## Ionisation energy and electron affinity for a set of films that contain barium

Calculations with HSE06@PBE in GPAW 26.7.0 supply the ionisation energy and electron affinity of 16 films that contain barium, and these values make up the table below. The geometries were not optimized anew: they had been relaxed beforehand with r2SCAN.

```
crystal	crystal structure	film	ionisation energy (eV)	electron affinity (eV)
BaCd2P2(11-20)	P-3m1	8.9 Å	4.21	2.9
BaCdSbF(100)	P4/nmm	6.8 Å	3.47	2.6
BaLi2GeS4(100)	I-42m	16.7 Å	6.82	3.6
BaTeS2(100)	P-42_1m	14.4 Å	5.78	3.7
BaO(001)	rock salt	8.2 Å	4.25	1.0
BaNa2S2(11-20)	P-3m1	13.6 Å	5.11	1.7
BaO2(001)	I4/mmm	16.9 Å	5.72	1.7
BaSe2(010)	C2/c	4.8 Å	5.81	3.6
Ba2PCl(11-20)	R-3m	6.9 Å	3.28	2.1
Ba2YNbO6(110)	Fm-3m	9.0 Å	6.51	2.7
BaCl2(111)	fluorite	8.4 Å	8.08	1.5
BaS(11-20)	NiAs type	8.7 Å	4.80	1.6
BaCSNCl(010)	P2_1/m	4.6 Å	7.17	1.8
BaWO4(110)	I4_1/amd	5.7 Å	8.21	2.0
BaZrS3(100)	Pnma	7.1 Å	6.58	3.8
Ba3P4(010)	Fdd2	4.6 Å	3.10	1.5
```

The electron affinity ranges from 1.0 eV for BaO(001) to 3.8 eV for BaZrS3(100). No consistent connection between the electron affinity and the ionisation energy can be discerned in these data.